# Computed density, degree of spin polarisation near the Fermi level and mean nearest-neighbour distance for a set of crystals of three elements

The table below lists the density, degree of spin polarisation near the Fermi level and mean nearest-neighbour distance of 11 crystals of three elements. All values were calculated with PBE in VASP 6.6.1. As a rule, PBE slightly overestimates volumes compared with measurement. The densities are therefore slightly too low.

\begin{tabular}{lrrr}
\hline
crystal & density (g/cm³) & degree of spin polarisation (\%) & mean nearest-neighbour distance (Å) \\
\hline
Rb2MoCl6 (Fm-3m) & 2.97 & 100 & 2.669 \\
CeB5C (P4mm) & 5.13 & 12 & 1.785 \\
GdB5C (P4mm) & 5.56 & 46 & 1.780 \\
NaEuCd2 (P4/mmm) & 5.80 & 11 & 3.306 \\
Mn3CrTe4 (C2/m) & 6.57 & 68 & 2.826 \\
Mn3FeTe4 (C2/m) & 6.76 & 78 & 2.805 \\
Mn3CoTe4 (C2/m) & 7.07 & 28 & 2.750 \\
MnCd3O4 (Pm-3m) & 7.21 & 86 & 2.359 \\
Fe2Co3Ni (Cm) & 8.52 & 69 & 2.403 \\
Fe3Cu3Sn2 (P-6m2) & 8.66 & 4 & 2.581 \\
FeCoNi2 (P4/mmm) & 8.71 & 60 & 2.477 \\
\hline
\end{tabular}

Knowing the density of a crystal in this table does not allow a reliable guess at its degree of spin polarisation near the Fermi level. Of the crystals in the table, Rb2MoCl6 has the highest degree of spin polarisation near the Fermi level, 100 %, and Fe3Cu3Sn2 has the lowest, 4 %.